### Results for crystals of space group P4mm: density and formation energy

This table covers 14 crystals of space group P4mm. The density and formation energy shown for each were computed with LDA, and the runs were done in GPAW.

```
crystal     density (g/cm³)  formation energy (eV/atom)
Ta3Ag3Sn2            13.062                       0.063
Al9CuAgIr             5.693                      -0.152
Hf2InAg              12.299                      -0.161
CoNiSiSn              8.329                      -0.202
Cu2Ag2PF              7.529                      -0.236
TaCoNiSi             11.283                      -0.340
WMoSi3Ge              8.963                      -0.406
NaLiAu2Se2            8.460                      -0.460
Na2Cu2TeSe            5.438                      -0.523
Na2Ag2TeSe            5.930                      -0.546
NaLiAg2Se2            5.899                      -0.600
NaLiCu2Se2            5.285                      -0.632
Al3CoNiRu             7.011                      -0.669
MgGeO3                4.385                      -2.181
```

In this table, Ta3Ag3Sn2 has the highest density, at 13.062 g/cm³, and MgGeO3 the lowest, at 4.385 g/cm³. On the whole, a higher formation energy goes with a higher density, but not in every case. The trend does not hold for Al9CuAgIr and NaLiAu2Se2. With -0.152 eV/atom against -0.460 eV/atom, Al9CuAgIr has the higher formation energy, and still its density, at 5.693 g/cm³, is lower than that of NaLiAu2Se2, at 8.460 g/cm³. Na2Cu2TeSe and Al3CoNiRu also go against the tendency. The formation energy of Na2Cu2TeSe is higher (-0.523 eV/atom against -0.669 eV/atom), but its density (5.438 g/cm³) is lower than that of Al3CoNiRu (7.011 g/cm³).